Elastic constant C12, mean nearest-neighbour distance and formation energy of crystals that contain tellurium

Below are elastic constant C12, mean nearest-neighbour distance and formation energy for 6 crystals that contain tellurium. The values come from PBEsol calculations run in SIESTA.

| crystal | C12 (GPa) | mean nearest-neighbour distance (Å) | formation energy (eV/atom) |
|---|---|---|---|
| RbLuTe2 (R-3m) | 16.1 | 3.1658 | -1.37 |
| Na3TlTe3 (Pm-3m) | 10.5 | 3.1085 | -0.51 |
| GaInTe2 (I4/mcm) | 10.4 | 2.8543 | -0.30 |
| ZnTe (rock salt) | 33.7 | 2.8207 | -0.12 |
| ZnCd3Te2Se2 (P3m1) | 39.6 | 2.6433 | -0.39 |
| Zn4TeS3 (P3m1) | 52.5 | 2.3683 | -0.62 |

Zn4TeS3 has the highest elastic constant C12 in the table, 52.5 GPa. GaInTe2 has the lowest, 10.4 GPa. Mostly, the mean nearest-neighbour distance is smaller in crystals whose elastic constant C12 is higher. Against the trend, RbLuTe2 has a higher elastic constant C12 than GaInTe2, 16.1 GPa against 10.4 GPa, and a mean nearest-neighbour distance that is larger, 3.1658 Å against 2.8543 Å.